The following table reports calculated values of the change in volume per atom and distance to the site's neighbours for 13 point defects in crystals that contain zinc, obtained at the r2SCAN+SOC level in the unnamed code.

| crystal | crystal structure | defect | change in volume (%) | mean distance to neighbours (Å) |
|---|---|---|---|---|
| MgZn3O4 | Pm | Al-doped, cell of 32 atoms | 0.060 | 1.79 |
| ZnSnO3 | R-3 | 12.5% Ta | 0.920 | 2.01 |
| Zn2GeSnN4 | Pc | Sb-doped, cell of 32 atoms | 2.921 | 2.01 |
| ZnGeO3 | R3c | In-doped, cell of 40 atoms | 3.550 | 2.12 |
| Cu2ZnSnS4 | I-4 | Re-doped, cell of 32 atoms | 2.587 | 2.23 |
| Zn2Si2As3P | C2 | Ge-doped, cell of 32 atoms | 0.951 | 2.40 |
| Cu2ZnSnSe4 | I-42m | Ga-doped, cell of 40 atoms | 2.003 | 2.45 |
| ZnCdSn2As4 | I-4 | In-doped, cell of 40 atoms | 1.958 | 2.65 |
| ZnCu2GeSe4 | I-42m | Sb-doped, cell of 32 atoms | 2.213 | 2.66 |
| MgZn2Hg2Te5 | I-4m2 | Al-doped, cell of 50 atoms | 0.283 | 2.66 |
| ZnSnAs2 | I-42d | Pb-doped, cell of 32 atoms | 0.610 | 2.70 |
| ZnGeSb2 | I-42d | Cd-doped, cell of 32 atoms | 1.359 | 2.76 |
| ZnHgSn2Sb4 | I-4 | 12.5% Tl | 0.675 | 2.88 |

Al-doped MgZn3O4 has the smallest distance to the site's neighbours in the table, 1.79 Å, whereas that of ZnHgSn2Sb4 with 12.5% Tl, 2.88 Å, is the largest. No consistent connection between the distance to the site's neighbours and the change in volume per atom emerges from these data.

Although the distances to the site's neighbours of Sb-doped ZnCu2GeSe4 (2.66 Å) and Pb-doped ZnSnAs2 (2.70 Å) are almost equal, their changes in volume per atom differ markedly, at 2.213 % and 0.610 %. For the 3 crystals that contain oxygen, the mean distance to the site's neighbours comes to 1.97 Å, and for the remaining crystals to 2.54 Å.